# Calculated minimum direct gaps of crystals of space group R-3c

Listed below are the minimum direct gaps of 13 crystals of space group R-3c, as calculated with mBJ using VASP 6.6.1. The crystal structures were relaxed beforehand with PBEsol. The column for the mean atomic mass contains no calculated results, since this quantity is determined by the formula.

```
crystal  mean atomic mass (u)  minimum direct gap (eV)
LuBO3                   46.76                      7.7
Y2O3                    45.16                      6.2
YAlO3                   32.78                      6.2
Lu2O3                   79.59                      6.2
Sc2O3                   27.58                      5.5
InBO3                   34.73                      5.4
AlGaO3                  28.94                      5.1
LaGaO3                  51.33                      4.6
LaAlO3                  42.78                      4.5
LaLuO3                  72.38                      3.8
MgTiO3                  24.03                      3.5
TiZnO3                  32.25                      3.3
IrF3                    62.30                      2.6
```

With 7.7 eV, LuBO3 has the largest minimum direct gap of all crystals in the table, whereas the minimum direct gap of IrF3 is smallest, at 2.6 eV. Within this set, the minimum direct gaps and mean atomic masses show no evident correlation.